Point defects in crystals that contain silicon and their distance to the site's neighbours and maximum gap near the Fermi level

The table below lists distance to the site's neighbours and maximum gap near the Fermi level for 7 point defects in crystals that contain silicon, all calculated with r2SCAN in the unnamed code.

| crystal | crystal structure | defect | mean distance to neighbours (Å) | max. gap near the Fermi level (eV) |
|---|---|---|---|---|
| SiO2 | C2/c | Yb-doped, cell of 36 atoms | 2.024 | 5.3 |
| MgSiO3 | R-3 | In-doped, cell of 40 atoms | 2.090 | 5.6 |
| Zn2SiO4 | I-42d | In-doped, cell of 42 atoms | 2.131 | 2.9 |
| SiC | zinc blende | Cd-doped, cell of 54 atoms | 2.157 | 0.8 |
| ZnSiP2 | I-42d | Ge-doped, cell of 32 atoms | 2.322 | 1.6 |
| Si | C2/m | 6.25% Al | 2.451 | 0.5 |
| Mg2Si | antifluorite | Sn-doped, cell of 48 atoms | 2.849 | 0.4 |

Crystals with a larger distance to the site's neighbours tend to have a smaller maximum gap near the Fermi level. In-doped MgSiO3 runs against this tendency: its distance to the site's neighbours of 2.090 Å is larger than that of Yb-doped SiO2 (2.024 Å), yet its maximum gap near the Fermi level, 5.6 eV, is larger than the 5.3 eV of Yb-doped SiO2. Of the crystals listed, Sn-doped Mg2Si has the largest distance to the site's neighbours, 2.849 Å, and Yb-doped SiO2 the smallest, 2.024 Å.